The band gaps of 9 crystals with the half-Heusler structure that contain oxygen appear in the table that follows. They come from calculations with HSE06, carried out in VASP 6.6.1. Before these calculations were made, each structure was relaxed using PBE. Unlike the other columns, the mean atomic mass needs no calculation beyond the formula itself.

| crystal | mean atomic mass (u) | band gap (eV) |
|---|---|---|
| InAgO | 80 | 0.000 |
| KCuO | 40 | 0.858 |
| CeSO | 63 | 2.189 |
| KNaO | 26 | 2.983 |
| NaAgO | 49 | 0.183 |
| KLiO | 21 | 3.651 |
| TiSO | 32 | 0.960 |
| KAgO | 54 | 0.908 |
| ZrSO | 46 | 2.242 |

The band gap and the mean atomic mass broadly move in opposite directions: the crystals with a larger band gap are, for the most part, those with a lower mean atomic mass. Compare CeSO with KCuO: CeSO has the larger band gap, 2.189 eV as against 0.858 eV, and yet its mean atomic mass (63 u) is higher than that of KCuO (40 u). At one end of the range of band gaps stands KLiO, with 3.651 eV. At the other end is InAgO, with 0.000 eV. Taking the 3 crystals that contain silver on their own, we find a mean band gap of 0.364 eV. For the remainder the mean is 2.147 eV.